Worked example: densities of states near the Fermi level of crystals of space group R3m

For this exercise we calculated the densities of states near the Fermi level of 15 crystals of space group R3m with vdW-DF-cx, using SIESTA 5.4.2, and collected the results in the table. Each crystal structure was first relaxed with PBEsol, and the calculations started from these geometries. Mind that the mean atomic mass was not calculated in the same sense as the other columns: it is fixed by the chemical formula.

| crystal | DOS within 0.2 eV of the Fermi level (states/eV per atom) | mean atomic mass (u) |
|---|---|---|
| FeNiPdPt | 0.986 | 104.0 |
| HfTiC | 0.573 | 79.5 |
| TaNbMoC2 | 0.511 | 78.8 |
| Ni3Sn2IN | 0.467 | 79.2 |
| CrAgTeSe | 0.429 | 91.6 |
| TiNbMoC2 | 0.351 | 52.1 |
| ZrNbMoC2 | 0.299 | 60.8 |
| HfTiCN | 0.293 | 63.1 |
| TlAgSe2 | 0.287 | 117.5 |
| Zr3HfWC5 | 0.232 | 69.6 |
| Ga2BiAs | 0.095 | 105.8 |
| In4As2PN | 0.093 | 81.8 |
| Ga2PN | 0.076 | 46.1 |
| Ga4As2PN | 0.070 | 59.2 |
| Ga4InSb4P | 0.063 | 91.2 |

Of the crystals in the table, FeNiPdPt has the highest density of states near the Fermi level, 0.986 states/eV per atom, and Ga4InSb4P has the lowest, 0.063 states/eV per atom. Knowing the mean atomic mass of a crystal here tells us little about its density of states near the Fermi level. Among the crystals that contain phosphorus, 4 in number, the density of states near the Fermi level averages 0.075 states/eV per atom. The other crystals average 0.411 states/eV per atom.